### Work function and mean nearest-neighbour distance in films that contain carbon

With PBE in CP2K, we calculate the work function and mean nearest-neighbour distance of 9 films that contain carbon and list them below.

| crystal | crystal structure | film | work function (eV) | mean nearest-neighbour distance (Å) |
|---|---|---|---|---|
| Ta4Nb2C3(10-10) | – | 8 Å, Nb at the surface | 3.1 | 2.145 |
| NbInC2(001) | – | 9 Å, In at the surface | 3.3 | 2.235 |
| TaNbC(11-20) | P3m1 | 6.2 Å | 3.5 | 2.113 |
| HfC(110) | – | 14 Å, Hf at the surface | 3.5 | 2.247 |
| Ta2NbC3(010) | Immm | 9.0 Å | 3.5 | 2.130 |
| Ta2C(10-10) | – | 8 Å, Ta at the surface | 3.7 | 2.139 |
| NbC(110) | zinc blende | 5.1 Å | 3.9 | 2.035 |
| YNi2B2C(100) | I4/mmm | 5.3 Å | 4.0 | 1.835 |
| Co2C(001) | Pnnm | 4.2 Å | 4.4 | 1.839 |

Where the work function is larger, the mean nearest-neighbour distance tends to be smaller. The tendency fails for HfC(110) against Ta4Nb2C3(10-10): the work function of HfC(110) is larger (3.5 eV versus 3.1 eV), and still its mean nearest-neighbour distance is larger (2.247 Å versus 2.145 Å). The mean nearest-neighbour distance ranges from 1.835 Å for YNi2B2C(100) to 2.247 Å for HfC(110).